## Calculated formation energy and density for crystals that contain tantalum

These 10 crystals that contain tantalum are listed with their formation energy and density, which we calculated with PBEsol in VASP. No calculation is needed for the mean atomic mass, since the formula fixes it.

| crystal | formation energy (eV/atom) | mean atomic mass (u) | density (g/cm³) |
|---|---|---|---|
| LuTaS4 (P-4m2) | -1.15 | 80.7 | 6.8 |
| TaNbAsP (Cm) | -0.86 | 94.9 | 9.7 |
| Ta3Ru (P4/mmm) | -0.26 | 161.0 | 16.2 |
| TaAlRu (Amm2) | -0.33 | 103.0 | 11.2 |
| TaWTe3S (Pm) | -0.35 | 129.9 | 9.0 |
| TaNbTl6Se8 (P-43m) | -0.51 | 133.2 | 7.5 |
| TaVBi2O8 (I-4m2) | -2.10 | 64.8 | 7.2 |
| TaNbIr2 (P4/mmm) | -0.57 | 164.6 | 17.5 |
| LiTa2AuO6 (R3) | -2.25 | 66.2 | 9.6 |
| HfTa8AlC6 (P-6m2) | -0.60 | 107.8 | 13.8 |

As the formation energy goes up, the mean atomic mass mostly goes up with it. The trend fails for TaAlRu and TaNbIr2. TaAlRu leads in formation energy, -0.33 eV/atom to -0.57 eV/atom, and yet its mean atomic mass of 103.0 u is lower than the 164.6 u of TaNbIr2.